**Outward shift of the neighbours and defect formation energy for a set of point defects in crystals that contain gallium**

Please find below the outward shift of the neighbours and defect formation energy of 7 point defects in crystals that contain gallium, which I calculated with PET-MAD-S 1.6 in UPET 0.3.1.

```
crystal      crystal structure                                             defect  mean outward shift of neighbours (Å)  defect formation energy (eV)
Ga4In2Sb3P3               Pmm2         Ga vacancy (next to 4 P), cell of 23 atoms                                  −0.3                         3.636
Ga5Sb3As2                  R3m  As-on-Sb antisite (site 1 of 3), cell of 30 atoms                                  −0.1                        −0.420
AlGaPN                    Pmm2                Ga-on-Al antisite, cell of 32 atoms                                   0.0                         1.083
Ga2InSb2P                 P3m1                        P vacancy, cell of 23 atoms                                  −0.2                         2.576
AlGa3AsN3                 P3m1          N vacancy (site 3 of 3), cell of 31 atoms                                  −0.2                         2.643
YGa3Pt                   I-4m2         Ga vacancy (4-fold site), cell of 24 atoms                                  −0.6                         0.164
Al3Ga4Sb7                   Cm         Sb vacancy (site 4 of 7), cell of 41 atoms                                  −0.1                         3.420
```

The defect formation energy does not follow the outward shift of the neighbours in any clear way here. Of the crystals in the table, 3 contain aluminium. Their mean outward shift of the neighbours is −0.1 Å, while that of the others is −0.3 Å. In the table, the Ga-on-Al antisite in AlGaPN has the largest outward shift of the neighbours and the Ga vacancy in YGa3Pt the smallest outward shift of the neighbours, with values of 0.0 Å and −0.6 Å respectively.

All defects considered here are neutral. Their energies are given for atoms exchanged with the pure elements.